Density and effective hole mass of crystals that contain hafnium

We ran r2SCAN calculations in VASP 6.6.1 for 8 crystals that contain hafnium. The table shows the resulting density and effective hole mass.

| crystal | density (g/cm³) | hole mass (mₑ) |
|---|---|---|
| KHf2FeO6 (Amm2) | 6.67 | 1.79 |
| HfTiSn2O6 (Amm2) | 6.92 | 0.52 |
| Sr2HfGeO6 (Fm-3m) | 7.06 | 1.16 |
| Zr2Hf4SiGeO16 (P-4m2) | 7.13 | 3.01 |
| ZrHf2SiO8 (Pm) | 7.36 | 2.04 |
| CsScHf2O6 (Amm2) | 7.40 | 1.84 |
| Zr3Hf3SN6O2 (Cm) | 8.35 | 0.69 |
| HfTiPb2O6 (I4mm) | 9.22 | 0.53 |

Sorted by effective hole mass, the crystals show no clear pattern in density. The effective hole mass of HfTiSn2O6 is 0.52 mₑ, close to the 0.53 mₑ of HfTiPb2O6. Yet the density is 6.92 g/cm³ for HfTiSn2O6 and 9.22 g/cm³ for HfTiPb2O6.